# Results for crystals of space group P4mm: elastic constant C12, elastic constant C11 and Young's modulus

We calculated the elastic constant C12, elastic constant C11 and Young's modulus of 16 crystals of space group P4mm with MACE-MPA-0, using MACE, and collect the results here.

| crystal | C12 (GPa) | C11 (GPa) | Young's modulus (GPa) |
|---|---|---|---|
| Co2Ni2Pt3Ru | 121 | 407 | 266.9 |
| WMoSi2Ge2 | 136 | 391 | 359.9 |
| MoSiGe | 109 | 383 | 340.9 |
| CoNi2Pt | 108 | 376 | 258.7 |
| TiTaCo9W | 169 | 339 | 303.9 |
| Re2WMoO12 | 194 | 312 | 228.6 |
| FeCo2Ni4Pt | 160 | 288 | 248.8 |
| Sr2HfTiO6 | 100 | 285 | 203.3 |
| Mn2Fe3Ni4Pt | 41 | 238 | 181.4 |
| AlNiCuRu | 131 | 235 | 174.5 |
| TiWSi2Ge2 | 104 | 230 | 240.6 |
| Ba2TiPbO6 | 78 | 229 | 152.1 |
| TiFeNiRe | 185 | 202 | 126.7 |
| Zr2ZnPt | 106 | 165 | 105.7 |
| CoCu3Sb2 | 89 | 135 | 90.8 |
| Th2BiIO2 | 70 | 128 | 88.8 |

Of all the crystals listed, WMoSi2Ge2 has the highest Young's modulus (359.9 GPa) and Th2BiIO2 the lowest (88.8 GPa). Crystals with a higher Young's modulus mostly have a higher elastic constant C11 as well, though the trend is not strict. Compare MoSiGe and Co2Ni2Pt3Ru. The Young's modulus is higher for MoSiGe (340.9 GPa against 266.9 GPa), but the elastic constant C11 of MoSiGe is lower (383 GPa against 407 GPa), contrary to the trend. Averaged over the 3 crystals that contain germanium, the Young's modulus is 313.8 GPa. For the rest of the table it is 186.9 GPa.